The table lists 7 sheets that contain oxygen. For each one it gives the ionisation energy and minimum direct gap. All values were calculated with r2SCAN in VASP 6.6.1. Structure relaxation was a separate step. It used another method, r2SCAN+D3(BJ).

| crystal | form | ionisation energy (eV) | minimum direct gap (eV) |
|---|---|---|---|
| ZnCdH4O4 | 2 layers | 4.3 | 2.761 |
| SnO | 3 layers | 4.4 | 2.232 |
| PbO | 2 layers | 4.9 | 3.083 |
| PtO2 | single layer | 7.3 | 2.521 |
| BiBrO | single layer | 7.6 | 3.408 |
| AlClO | 3 layers | 8.2 | 7.071 |
| SnO2 | single layer | 8.8 | 3.983 |

The minimum direct gap is largest for AlClO (7.071 eV) and smallest for SnO (2.232 eV). As a rule, a higher ionisation energy comes with a larger minimum direct gap. There may be exceptions. Take SnO and ZnCdH4O4. The ionisation energy of SnO is higher (4.4 eV vs. 4.3 eV), but its minimum direct gap is smaller (2.232 eV vs. 2.761 eV). This goes against the trend.